## Net spin moment per atom and work function of films with (111) faces that contain platinum

Using VASP with PBE, the net spin moment per atom and work function were calculated for 6 films with (111) faces that contain platinum. The table below shows what came out. The crystal structures used here were relaxed beforehand with a different method, PBEsol.

| crystal | crystal structure | film | net moment per atom (μB) | work function (eV) |
|---|---|---|---|---|
| TaMnPt6(111) | – | 9 Å, Ta at the surface | 0.56 | 5.4 |
| NbMnPt6(111) | – | 9 Å, Nb at the surface | 0.56 | 5.4 |
| MnPt6Mo(111) | – | 9 Å, Mo at the surface | 0.62 | 5.4 |
| Fe3Pt3Ge2(111) | – | 8 Å, Pt at the surface | 0.89 | 4.9 |
| Fe2Ni3Pt3(111) | – | 8 Å, Pt at the surface | 1.08 | 5.3 |
| MnPt3(111) | Cu3Au type | 8.9 Å | 1.10 | 5.2 |

Comparing any two crystals in the table, the one with the larger net spin moment per atom will usually have the smaller work function. This is a general pattern rather than a rule without exceptions. We can see an exception when we compare Fe2Ni3Pt3(111) with Fe3Pt3Ge2(111). Fe2Ni3Pt3(111) has the larger net spin moment per atom (1.08 μB against 0.89 μB), and yet its work function of 5.3 eV is larger than the 4.9 eV of Fe3Pt3Ge2(111).